# Crystals of space group C2: effective hole mass and mean nearest-neighbour distance

We report calculated effective hole mass and mean nearest-neighbour distance for 9 crystals of space group C2. Calculations used PBE in Quantum ESPRESSO 7.5.

| crystal | hole mass (mₑ) | mean nearest-neighbour distance (Å) |
|---|---|---|
| Si3SnO8 | 4.075 | 1.66 |
| Al7Sb4P3 | 0.285 | 2.48 |
| Sc2TaNbO8 | 2.253 | 1.95 |
| YSc2Al2GaN6 | 0.649 | 2.10 |
| ScInGe2O7 | 1.556 | 1.83 |
| Si3Ge2O10 | 2.354 | 1.66 |
| TiSi2O6 | 2.675 | 1.65 |
| SiGe3O8 | 2.956 | 1.71 |
| Zn2Ge2AsP3 | 0.155 | 2.38 |

In most cases the mean nearest-neighbour distance is smaller where the effective hole mass is larger. For Si3SnO8 and TiSi2O6 the trend does not hold: Si3SnO8 has the larger effective hole mass (4.075 mₑ, 2.675 mₑ for TiSi2O6), and its mean nearest-neighbour distance of 1.66 Å is larger than the 1.65 Å of TiSi2O6. Mean effective hole mass: 2.645 mₑ for the 6 crystals that contain oxygen, 0.363 mₑ for the rest. Among the listed crystals, effective hole mass is largest for Si3SnO8 (4.075 mₑ) and smallest for Zn2Ge2AsP3 (0.155 mₑ).